This table gives calculated values of mean nearest-neighbour distance, surface energy and density of states near the Fermi level for 8 films that contain indium. The calculations were done with PBEsol in the unnamed code.

| crystal | crystal structure | film | mean nearest-neighbour distance (Å) | surface energy (J/m²) | DOS within 0.2 eV of the Fermi level (states/eV per atom) |
|---|---|---|---|---|---|
| GaIn2AsN2(010) | Imm2 | 7.5 Å | 2.12 | 0.871 | 0.177 |
| VInO3(001) | Pnma | 7.8 Å | 1.95 | 0.967 | 0.371 |
| In5Sn(10-10) | R32 | 6.6 Å | 3.07 | 0.435 | 0.485 |
| InP(001) | rock salt | 13.6 Å | 2.70 | 0.506 | 0.526 |
| Hf2In5(100) | P4/mbm | 10.2 Å | 2.95 | 1.313 | 0.733 |
| ThInNi(10-10) | P-62m | 12.5 Å | 2.75 | 1.566 | 0.734 |
| Ti2InNi2(100) | P4_2/mnm | 10.3 Å | 2.48 | 2.182 | 1.014 |
| Y4InAgHg2(11-20) | R-3m | 10.3 Å | 3.08 | 1.043 | 1.157 |

The highest density of states near the Fermi level in this table is that of Y4InAgHg2(11-20), 1.157 states/eV per atom, while the lowest is that of GaIn2AsN2(010), 0.177 states/eV per atom. In most cases, a crystal whose density of states near the Fermi level is higher also has a higher surface energy. Not every pair follows this. The surface energy of In5Sn(10-10) (0.435 J/m²) is lower than that of GaIn2AsN2(010) (0.871 J/m²), even though In5Sn(10-10) has a higher density of states near the Fermi level, 0.485 states/eV per atom against 0.177 states/eV per atom.